**Effective electron mass and minimum direct gap of crystals that contain chlorine**

For 9 crystals that contain chlorine, the table gives the effective electron mass and minimum direct gap as r2SCAN+rVV10 calculations in VASP yield them. We take the geometries from an earlier relaxation with r2SCAN+D3(BJ). The mean atomic mass does not come from the calculations but follows directly from the formula.

| crystal | structure | mean atomic mass (u) | electron mass (mₑ) | minimum direct gap (eV) |
|---|---|---|---|---|
| NiH12C12N2Cl4 | P-1 | 12.41 | 1.04 | 0.8 |
| BiCl | C2/m | 122.22 | 0.21 | 0.8 |
| PtH12C12N2Cl4 | P-1 | 16.81 | 0.91 | 1.1 |
| C8NCl4 | P-1 | 19.38 | 3.66 | 1.3 |
| PdH12C12N2Cl4 | P-1 | 13.95 | 1.01 | 1.4 |
| SbSCl | Pnma | 63.09 | 0.66 | 2.0 |
| SCl | Aea2 | 33.76 | 2.66 | 2.9 |
| HgCl2 | Cmc2_1 | 90.50 | 0.52 | 3.3 |
| K2CdCl2F2 | P4/mmm | 42.79 | 0.49 | 4.7 |

The mean atomic mass and the effective electron mass mostly move in opposite directions in this table. One exception involves C8NCl4 and NiH12C12N2Cl4. Although C8NCl4 has the higher mean atomic mass, with 19.38 u against 12.41 u, its effective electron mass of 3.66 mₑ is larger than that of NiH12C12N2Cl4, 1.04 mₑ. The comparison of SCl with PtH12C12N2Cl4 gives a further counterexample. Here SCl has the higher mean atomic mass (33.76 u against 16.81 u), and its effective electron mass nonetheless is larger (2.66 mₑ against 0.91 mₑ). Calculations like these do not establish that every crystal here can be made. Several exist only on paper.